The following data cover 12 crystals of three elements. Their density of states near the Fermi level and maximum atomic spin moment were calculated with PBEsol, using FLEUR. Before these calculations, the crystal structures were relaxed with r2SCAN. Mean atomic masses are taken from the formulae and do not come from the calculations.

| crystal | structure | mean atomic mass (u) | DOS within 0.2 eV of the Fermi level (states/eV per atom) | max. spin moment of an atom (μB) |
|---|---|---|---|---|
| TiFeO3 | R3c | 30.34 | 0.52 | 3.607 |
| Ti4CrN5 | I4/m | 31.35 | 0.53 | 1.952 |
| Fe3CoB4 | Pm | 33.71 | 0.68 | 1.382 |
| BaFeO3 | cubic perovskite | 48.23 | 0.23 | 2.875 |
| AlFe6Si | R-3m | 48.77 | 0.81 | 2.476 |
| Fe2CoGe | F-43m | 60.81 | 0.53 | 2.671 |
| FeCo3Ge | Cmcm | 61.05 | 0.82 | 2.749 |
| Hf3V2N5 | Immm | 70.74 | 0.54 | 1.242 |
| MnPtSn | P4_2/mmc | 122.91 | 0.50 | 3.962 |
| MnPtSb | P4_2/mmc | 123.93 | 0.47 | 4.004 |
| Cr3NiBi4 | P-3m1 | 131.33 | 0.51 | 3.397 |
| MnPtBi | P4_2/mmc | 153.00 | 0.51 | 4.081 |

Of the crystals listed, MnPtBi has the largest maximum atomic spin moment (4.081 μB) and Hf3V2N5 the smallest maximum atomic spin moment (1.242 μB). There is a general tendency for a larger maximum atomic spin moment to be accompanied by a lower density of states near the Fermi level. Compare MnPtBi with BaFeO3: the maximum atomic spin moment is 4.081 μB for MnPtBi and 2.875 μB for BaFeO3, so larger for MnPtBi, whereas the density of states near the Fermi level of MnPtBi, 0.51 states/eV per atom, is higher than that of BaFeO3, 0.23 states/eV per atom. FeCo3Ge and Ti4CrN5 likewise break the trend. The maximum atomic spin moment of FeCo3Ge is larger, at 2.749 μB compared with 1.952 μB, whereas its density of states near the Fermi level is higher: 0.82 states/eV per atom against 0.53 states/eV per atom for Ti4CrN5.